Density, effective electron mass and minimum optical phonon frequency of crystals that contain tin: calculated values

Below are the density, effective electron mass and minimum optical phonon frequency of 8 crystals that contain tin, all calculated with LDA using the unnamed plane-wave code.

```
crystal             density (g/cm³)  electron mass (mₑ)  min. optical phonon at Γ (cm⁻¹)
Zn6SnO8 (Fm-3m)                6.91               0.217                            62.04
Si3SnC4 (P-43m)                4.60               0.588                           221.76
CaSn2PbO6 (P4/mmm)             7.50               0.261                          -141.50
SiGe2SnO8 (Cmm2)               6.18               0.279                           144.59
Ca2HfSnO6 (C2/m)               6.42               0.534                            44.13
Sr2HfSnO6 (I4/m)               7.28               0.390                           -77.67
SnS2 (I-42d)                   4.02               0.213                            58.62
TiSnS4 (I-4)                   3.45               0.595                            74.48
```

Crystals with a higher minimum optical phonon frequency mostly have a lower density. Si3SnC4 does not follow this: its minimum optical phonon frequency is higher than that of TiSnS4 (221.76 cm⁻¹ against 74.48 cm⁻¹), yet its density is higher (4.60 g/cm³ against 3.45 g/cm³). The highest density in the table belongs to CaSn2PbO6 (7.50 g/cm³), the lowest to TiSnS4 (3.45 g/cm³).

In the phonon table, I list imaginary frequencies as negative numbers. A negative entry therefore means that the structure is not stable in this form.